The table gives formation energies for 19 crystals that contain indium, calculated with LDA in VASP 6.6.1. Mean atomic mass is taken from the formula rather than calculated.

| crystal | structure | mean atomic mass (u) | formation energy (eV/atom) |
|---|---|---|---|
| In2BBi2P | I-4m2 | 115 | 0.3626 |
| AlIn3B2As6 | Cm | 70 | 0.0634 |
| In3Sb | Pmm2 | 117 | 0.0374 |
| Ga3In2Bi2As3 | R3m | 108 | -0.0412 |
| AlIn2Sb3 | I-4m2 | 104 | -0.0983 |
| In5Sb2As2P | R3m | 100 | -0.1240 |
| Ga3InSb2As2 | Amm2 | 90 | -0.1548 |
| Al2InBP4 | R3m | 38 | -0.2092 |
| In3Ni2Au | Cmmm | 110 | -0.2356 |
| Al4InSbAs4 | Imm2 | 64 | -0.3277 |
| In3Rh | P4_2/mnm | 112 | -0.3312 |
| GaInPt4 | P-6m2 | 161 | -0.3945 |
| ScZrInCo2 | Cmmm | 74 | -0.4169 |
| Al3InN4 | Cmmm | 31 | -1.0790 |
| Sc3Al3Ga2In3BN12 | P3 | 37 | -1.0796 |
| Sc2AlGa2InN6 | C2 | 38 | -1.0886 |
| ScAl4InN6 | Cm | 29 | -1.4708 |
| Zn2AlGa2InO8 | Pm | 39 | -2.2175 |
| V2MnInO8 | C2/m | 33 | -2.3099 |

The formation energy ranges from -2.3099 eV/atom for V2MnInO8 to 0.3626 eV/atom for In2BBi2P. As a rule, though with exceptions, a crystal with a higher mean atomic mass here also has a higher formation energy. GaInPt4 goes against this. Its mean atomic mass is higher than that of AlIn3B2As6 (161 u against 70 u), yet its formation energy is lower (-0.3945 eV/atom against 0.0634 eV/atom). Mean formation energy: -1.1795 eV/atom for the 4 crystals that contain nitrogen, -0.4265 eV/atom for the rest.